### Computed mean nearest-neighbour distance, formation energy and band gap across crystals of space group P4/nmm that contain lead

Here you will find 6 crystals of space group P4/nmm that contain lead with their mean nearest-neighbour distance, formation energy and band gap, each value calculated using vdW-DF-cx as implemented in SIESTA 5.4.2.

| crystal | mean nearest-neighbour distance (Å) | formation energy (eV/atom) | band gap (eV) |
|---|---|---|---|
| ZrAuPb2 | 3.05 | -0.1400 | 0.0 |
| LiZrPb2 | 2.95 | -0.1323 | 0.0 |
| ZrPdPb2 | 2.95 | -0.2561 | 0.0 |
| ZrCuPb2 | 2.89 | -0.0210 | 0.0 |
| MgPbO2 | 2.18 | -1.7854 | 1.6 |
| HfPbN2 | 2.13 | -1.0665 | 0.6 |

Looking down the table, you will see that a smaller mean nearest-neighbour distance mostly comes with a larger band gap, although not in every case. Compare MgPbO2 with HfPbN2. The band gap is 1.6 eV for MgPbO2 and 0.6 eV for HfPbN2, so MgPbO2 has the larger band gap. Even so, its mean nearest-neighbour distance is larger: 2.18 Å against 2.13 Å. The mean nearest-neighbour distance spans a range from 2.13 Å for HfPbN2 up to 3.05 Å for ZrAuPb2, which mark the smallest and largest values in the set.